### Work function, density of states near the Fermi level and mean nearest-neighbour distance of films that contain oxygen

For this exercise I calculated the work function, density of states near the Fermi level and mean nearest-neighbour distance of 16 films that contain oxygen with PBEsol, running VASP, and collected the results in the table below.

| crystal | crystal structure | film | work function (eV) | DOS within 0.2 eV of the Fermi level (states/eV per atom) | mean nearest-neighbour distance (Å) |
|---|---|---|---|---|---|
| CuAgO4(110) | Imma | 4.1 Å | 7.447 | 0.990 | 1.78 |
| VO2(100) | rutile | 4.5 Å | 5.450 | 0.390 | 1.79 |
| VRuO4(100) | Cmmm | 6.5 Å | 5.192 | 0.469 | 1.85 |
| LiNiO2(100) | C2/m | 7.1 Å | 6.447 | 0.473 | 1.86 |
| Nb2Ru3O10(001) | – | 8 Å, Nb at the surface | 5.242 | 0.392 | 1.88 |
| TiRuO4(010) | Cmmm | 9.9 Å | 5.507 | 0.543 | 1.90 |
| RhO2(110) | rutile | 6.3 Å | 6.480 | 0.794 | 1.93 |
| TiTaO4(010) | Cmmm | 6.7 Å | 4.016 | 0.385 | 1.94 |
| IrO2(100) | rutile | 6.7 Å | 6.287 | 0.779 | 1.95 |
| Ti3O2(10-11) | R-3c | 8.4 Å | 2.926 | 0.635 | 2.00 |
| Zn3SeO2(10-10) | – | 8 Å, Se at the surface | 4.122 | 0.141 | 2.02 |
| Ta3W3S2O10(100) | – | 10 Å, S at the surface | 4.705 | 0.463 | 2.04 |
| BaCuO2(001) | Cmcm | 6.0 Å | 3.124 | 0.897 | 2.05 |
| WSO(100) | Cmmm | 13.8 Å | 4.757 | 0.614 | 2.08 |
| Ba2CuO3(100) | Immm | 7.6 Å | 1.927 | 0.220 | 2.12 |
| Pr2O3(0001) | P-3m1 | 5.9 Å | 3.209 | 2.259 | 2.34 |

- The largest work function in the table belongs to CuAgO4(110) (7.447 eV), the smallest to Ba2CuO3(100) (1.927 eV).
- Crystals with a larger mean nearest-neighbour distance mostly have a smaller work function.
- Among the exceptions I count RhO2(110) and VO2(100). Here the crystal with the larger mean nearest-neighbour distance, RhO2(110) (1.93 Å against 1.79 Å), has the larger work function (6.480 eV against 5.450 eV).